For 11 crystals of space group Pmm2, we calculated the band gaps with PBE0, using VASP 6.6.1. The results are collected in the table that follows. The atomic positions and cell shapes come from an earlier relaxation with r2SCAN, a different method from the one used for the values themselves. One column is different in kind: the mean atomic mass is simply worked out from the formula of each crystal.

```
crystal       band gap (eV)  mean atomic mass (u)
Sr2ZrTiO6             4.806                 41.03
Ba2ZrTiO6             4.630                 50.97
Sr2HfTiO6             4.480                 49.76
MgMnTeSe              3.344                 71.45
Sr2HfPbO6             2.698                 65.69
MgCdTeSe              2.657                 85.82
MgHgTeSe              1.815                107.87
AlGa3Sb2As2           1.680                 78.69
ZnCdHg2Se2S2          1.638                100.13
CdHgSeS               1.542                106.01
Ga4Sb3P               1.496                 84.39
```

The mean atomic mass and the band gap are broadly linked in an inverse way, in that crystals with a higher mean atomic mass mostly show a smaller band gap. Compare MgHgTeSe and Ga4Sb3P: the mean atomic mass is higher for MgHgTeSe (107.87 u, against 84.39 u), while the band gap is larger (1.815 eV, against 1.496 eV). Another case of this kind involves MgCdTeSe and AlGa3Sb2As2. With a higher mean atomic mass of 85.82 u against 78.69 u for AlGa3Sb2As2, MgCdTeSe might be expected to follow the tendency, yet its band gap of 2.657 eV is larger than the 1.680 eV found for AlGa3Sb2As2. On average, the band gap is 4.639 eV for the 3 crystals that contain titanium and 2.109 eV for the remaining ones.